Calculations with PBEsol in Quantum ESPRESSO give the ionisation energy, band gap and mean nearest-neighbour distance of the 8 films that contain chlorine listed in the table below.

```
crystal,crystal structure,film,ionisation energy (eV),band gap (eV),mean nearest-neighbour distance (Å)
SrCaPCl(110),P4/mmm,12.1 Å,3.39,0.6,2.847
Cd2PCl(11-20),P3m1,6.5 Å,5.43,1.2,2.481
BiSeCl(001),Pnma,7.5 Å,5.97,1.8,2.770
Na2MnCl4(010),Pbam,17.6 Å,5.17,1.9,2.555
LaClO(100),P4/nmm,10.2 Å,5.54,4.0,2.552
CsCl(110),rock salt,12.2 Å,5.52,4.3,3.360
K3Na2Cl5(010),Immm,9.1 Å,6.32,5.0,2.925
Li3Al3Cl2F10(110),–,"9 Å, Cl at the surface",8.15,5.3,1.772
```

On the whole, the band gap is larger where the ionisation energy is higher. This is a tendency, not a strict law. Exceptions exist, and BiSeCl(001) and CsCl(110) provide one. Although BiSeCl(001) has the higher ionisation energy of the two, 5.97 eV against 5.52 eV, its band gap of 1.8 eV is smaller than that of CsCl(110), 4.3 eV. For Cd2PCl(11-20) the ionisation energy is 5.43 eV, for CsCl(110) it is 5.52 eV, hardly different. The band gap of the two, 1.2 eV and 4.3 eV, differs clearly. Of all the crystals in the table, Li3Al3Cl2F10(110) has the largest band gap, 5.3 eV, and SrCaPCl(110) the smallest, 0.6 eV.